### Lattice parameter a, Debye temperature and elastic constant C44 of crystals with the Heusler structure

Listed below are 14 crystals with the Heusler structure with their lattice parameter a, Debye temperature and elastic constant C44, each worked out in UPET 0.3.1 with PET-MAD-S 1.6.

```
crystal  a (Å)  elastic Debye temperature (K)  C44 (GPa)
Sr2AuP   7.500                         234.60         20
LaCdHg2  7.345                         148.68         21
Ca2AuP   7.118                         272.11         22
TiNbMo2  6.415                         285.73         34
TiTaMo2  6.408                         278.81         41
Sc2ZnPd  6.612                         323.07         49
TaNb2W   6.543                         233.12         52
PaInRu2  6.611                         252.83         59
RuWMo2   6.253                         297.59         63
TaNbMo2  6.455                         328.15         66
AlRu2Mo  6.097                         415.04         92
TaAlRu2  6.149                         435.26        109
Al2NiRu  5.843                         561.86        133
Al2CoRu  5.822                         599.98        140
```

Of all the crystals in the table, Al2CoRu has the highest elastic constant C44 at 140 GPa, while Sr2AuP has the lowest elastic constant C44 at 20 GPa. On the whole, crystals with a higher elastic constant C44 have a smaller lattice parameter a, though not every pair follows this. Not all crystals follow this pattern. The elastic constant C44 is higher for PaInRu2 (59 GPa) than for TiNbMo2 (34 GPa), whereas the lattice parameter a of PaInRu2 (6.611 Å) is larger than that of TiNbMo2 (6.415 Å). On average, the elastic constant C44 is 118 GPa for the 4 crystals that contain aluminium and 43 GPa for the rest.